Using VASP with r2SCAN-L, we calculated the minimum direct gap and volume per atom of 9 crystals that contain gallium, and the results are collected in the table. Mean atomic mass is not a calculated result but follows from the chemical formula.

| crystal | minimum direct gap (eV) | volume per atom (Å³) | mean atomic mass (u) |
|---|---|---|---|
| GaAlN2 (R-3m) | 3.2 | 8.852 | 31.2 |
| ScGaN2 (R-3m) | 3.0 | 10.449 | 35.7 |
| GaN (wurtzite) | 1.9 | 11.513 | 41.9 |
| AlGaInN3 (I4mm) | 1.6 | 10.979 | 42.3 |
| Ga4C3 (R-3m) | 1.2 | 12.458 | 45.0 |
| YGaN2 (R-3m) | 2.0 | 11.990 | 46.7 |
| AlGa2InAs4 (P-42m) | 0.7 | 24.292 | 72.6 |
| Ga2Ru (Fddd) | 1.1 | 14.180 | 80.2 |
| HfGaAu (half-Heusler) | 1.0 | 20.185 | 148.4 |

Volume per atom and minimum direct gap tend to move in opposite directions here: where the volume per atom is larger, the minimum direct gap is usually smaller. Consider YGaN2 and AlGaInN3. Although the volume per atom of YGaN2 is larger (11.990 Å³ against 10.979 Å³), its minimum direct gap is larger: 2.0 eV against 1.6 eV. At 24.292 Å³, the volume per atom of AlGa2InAs4 is the largest listed. GaAlN2 sits at the other end with 8.852 Å³.